Below are effective electron mass, density and mean nearest-neighbour distance of 14 crystals that contain lanthanum. All values come from LAK calculations in VASP 6.6.1.

| crystal | structure | electron mass (mₑ) | density (g/cm³) | mean nearest-neighbour distance (Å) |
|---|---|---|---|---|
| La2ScGaO6 | Fm-3m | 0.65 | 6.323 | 2.1389 |
| LaYAl2O6 | R32 | 1.16 | 5.833 | 2.0019 |
| NaLaZr2O6 | P4/mmm | 0.65 | 5.136 | 2.2313 |
| LaHfNO2 | Pmma | 0.57 | 8.413 | 2.1667 |
| La2SO2 | P-3m1 | 1.00 | 5.553 | 2.5697 |
| La2LuAlO6 | C2/m | 1.03 | 7.298 | 2.0527 |
| LaLuAl2O6 | Imm2 | 0.85 | 7.219 | 1.9890 |
| LaLuF6 | P2/m | 0.59 | 5.664 | 2.2583 |
| LaClO | P4/nmm | 0.78 | 5.222 | 2.6694 |
| LaYAl2O6 | P4/mmm | 0.53 | 5.906 | 2.0219 |
| LaLuAl2O6 | R32 | 1.45 | 7.226 | 1.9934 |
| La2O3 | P-3m1 | 1.31 | 6.377 | 2.4571 |
| La2O3 | Pbcn | 1.67 | 6.100 | 2.4033 |
| La2ScInO6 | Fm-3m | 0.74 | 6.259 | 2.2239 |

There is no evident relation between the effective electron mass and the density among the crystals listed. The effective electron mass ranges from 0.53 mₑ for LaYAl2O6 (P4/mmm) to 1.67 mₑ for La2O3 (Pbcn).